This table covers 12 crystals that contain iron. For each of them it gives the net spin moment per atom, degree of spin polarisation near the Fermi level and density of states near the Fermi level. The values come from vdW-DF-cx calculations run in SIESTA. Before these calculations, all structures were relaxed with PBEsol.

```json
[
  {"crystal": "Fe2NiRu", "structure": "R-3m", "net moment per atom (μB)": 1.17, "degree of spin polarisation (%)": 17.20, "DOS within 0.2 eV of the Fermi level (states/eV per atom)": 1.2},
  {"crystal": "Fe5CoNi2", "structure": "Cmm2", "net moment per atom (μB)": 1.83, "degree of spin polarisation (%)": 17.53, "DOS within 0.2 eV of the Fermi level (states/eV per atom)": 1.0},
  {"crystal": "CrFeGe", "structure": "P6_3/mmc", "net moment per atom (μB)": 1.36, "degree of spin polarisation (%)": 21.97, "DOS within 0.2 eV of the Fermi level (states/eV per atom)": 0.8},
  {"crystal": "Fe2CoNi", "structure": "R-3m", "net moment per atom (μB)": 1.66, "degree of spin polarisation (%)": 24.06, "DOS within 0.2 eV of the Fermi level (states/eV per atom)": 1.4},
  {"crystal": "GaFe2Sb", "structure": "Pmn2_1", "net moment per atom (μB)": 0.92, "degree of spin polarisation (%)": 24.50, "DOS within 0.2 eV of the Fermi level (states/eV per atom)": 0.6},
  {"crystal": "Ba2FePbO6", "structure": "Fm-3m", "net moment per atom (μB)": 0.34, "degree of spin polarisation (%)": 27.41, "DOS within 0.2 eV of the Fermi level (states/eV per atom)": 0.1},
  {"crystal": "FeRuBi2O6", "structure": "R3", "net moment per atom (μB)": 0.37, "degree of spin polarisation (%)": 30.90, "DOS within 0.2 eV of the Fermi level (states/eV per atom)": 0.6},
  {"crystal": "Sr2FePbO6", "structure": "I4/m", "net moment per atom (μB)": 0.31, "degree of spin polarisation (%)": 46.09, "DOS within 0.2 eV of the Fermi level (states/eV per atom)": 0.3},
  {"crystal": "FeNiPdPt", "structure": "R3m", "net moment per atom (μB)": 0.99, "degree of spin polarisation (%)": 47.18, "DOS within 0.2 eV of the Fermi level (states/eV per atom)": 1.0},
  {"crystal": "TiFeCoNi", "structure": "Pmm2", "net moment per atom (μB)": 0.82, "degree of spin polarisation (%)": 54.83, "DOS within 0.2 eV of the Fermi level (states/eV per atom)": 0.9},
  {"crystal": "CrFeTeSe", "structure": "P3m1", "net moment per atom (μB)": 1.00, "degree of spin polarisation (%)": 75.44, "DOS within 0.2 eV of the Fermi level (states/eV per atom)": 0.5},
  {"crystal": "SrCaFeBiO6", "structure": "F-43m", "net moment per atom (μB)": 0.29, "degree of spin polarisation (%)": 81.69, "DOS within 0.2 eV of the Fermi level (states/eV per atom)": 0.3}
]
```

Sorted by net spin moment per atom, the table starts with SrCaFeBiO6 at 0.29 μB. It ends with Fe5CoNi2 at 1.83 μB. In most pairs of crystals, the one with the higher density of states near the Fermi level also has the larger net spin moment per atom. TiFeCoNi does not fit this pattern when set beside CrFeTeSe. Its density of states near the Fermi level is higher, 0.9 states/eV per atom against 0.5 states/eV per atom. Its net spin moment per atom is smaller, 0.82 μB against 1.00 μB. Split the table into the 4 crystals that contain oxygen and the others. The mean net spin moment per atom is 0.33 μB in the first group. It is 1.22 μB in the second.